**Crystals that contain tin: mean nearest-neighbour distance and density**

The table below lists mean nearest-neighbour distance and density for 16 crystals that contain tin. All values are calculated, using rev-vdW-DF2 in VASP.

```
crystal             mean nearest-neighbour distance (Å)  density (g/cm³)
ZrSnS4 (Cm)                                      2.5660            4.058
LiSn2C4 (Amm2)                                   1.7941            4.645
MoSnO5 (P2_1/m)                                  1.8786            5.524
Si2Sn3C3 (P3m1)                                  2.0033            5.561
Ge2Sn2Te2SeS (Pm)                                2.7138            5.701
Sn5TeSe8S (P3m1)                                 2.7476            5.792
SnTeS (P-6m2)                                    2.8817            5.904
SiGeSn3C3 (P3m1)                                 2.0476            5.935
Zn4SnTe4Se (P4mm)                                2.7938            6.028
Pt2Sn2SeS7 (P3m1)                                2.5104            6.136
MoSn3Se8 (Pmm2)                                  2.6902            6.163
PbSnS2 (Cm)                                      2.9089            6.343
SnTe (Cmc2_1)                                    2.9534            6.382
MoSnTeSe3 (P3m1)                                 2.7571            6.526
Cd2Sn2Te3Se (Pmm2)                               2.9954            6.631
SnPbTeSe2 (R3m)                                  2.8745            6.980
```

Crystals with a higher density mostly have a larger mean nearest-neighbour distance as well. It's a tendency, not a rule. It doesn't hold for every pair. Pt2Sn2SeS7 has a density of 6.136 g/cm³ and Sn5TeSe8S one of 5.792 g/cm³. Still, the mean nearest-neighbour distance of Pt2Sn2SeS7 (2.5104 Å) is smaller than that of Sn5TeSe8S (2.7476 Å). I split the table. The 8 crystals that contain selenium average 6.245 g/cm³ in density. The remaining ones average 5.544 g/cm³.